### A comparison of elastic constant C44, longitudinal speed of sound and shear modulus across crystals of two elements

Here we consider 20 crystals of two elements and report their elastic constant C44, longitudinal speed of sound and shear modulus, which were calculated at the SevenNet-l3i5 level with SevenNet. The mean atomic mass is not a result of the calculations but follows directly from the chemical formula.

| crystal | structure | C44 (GPa) | longitudinal speed of sound (km/s) | shear modulus (GPa) | mean atomic mass (u) |
|---|---|---|---|---|---|
| CdTe | wurtzite | 10.11 | 3.07 | 11 | 120 |
| MgAg | CsCl type | 23.94 | 3.68 | 13 | 66 |
| GeSn | zinc blende | 16.56 | 3.71 | 16 | 96 |
| CuO | P4_2/mmc | 11.36 | 5.34 | 22 | 40 |
| Al7Pd3 | Im-3m | 17.76 | 5.56 | 24 | 51 |
| TaO2 | Pa-3 | 17.10 | 4.96 | 25 | 71 |
| Al5Ru | I4/mcm | 31.79 | 6.06 | 29 | 39 |
| SiGe3 | P-4m2 | 36.18 | 5.11 | 33 | 61 |
| HfCu | CsCl type | 48.31 | 3.89 | 34 | 121 |
| TiZn3 | Cu3Au type | 48.41 | 4.72 | 36 | 61 |
| VMn | CsCl type | 49.77 | 6.36 | 49 | 53 |
| NbZn2 | cubic Laves | 51.23 | 5.21 | 56 | 75 |
| Ni3Sn | Cu3Au type | 75.01 | 5.05 | 59 | 74 |
| ZrNi3 | Cu3Au type | 69.48 | 5.71 | 61 | 67 |
| FeSi2 | P4/mmm | 55.57 | 7.47 | 62 | 37 |
| CrH2 | fluorite | 65.43 | 7.71 | 69 | 18 |
| TaAs | I4_1md | 72.47 | 4.88 | 72 | 128 |
| Zr3C2 | R-3c | 77.98 | 6.70 | 73 | 60 |
| IrRu5 | R32 | 95.45 | 5.67 | 93 | 116 |
| NbN | I4_1md | 109.48 | 7.53 | 141 | 53 |

In most cases, a crystal with a higher shear modulus than another also has a higher elastic constant C44. Among the departures from this tendency is CrH2. Its shear modulus of 69 GPa exceeds the 59 GPa of Ni3Sn, whereas its elastic constant C44 (65.43 GPa) is lower than the 75.01 GPa found for Ni3Sn. A second exception concerns CuO and MgAg. Although CuO has the higher shear modulus (22 GPa against 13 GPa), its elastic constant C44 is lower than that of MgAg (11.36 GPa against 23.94 GPa). The shear modulus ranges from 11 GPa for CdTe to 141 GPa for NbN.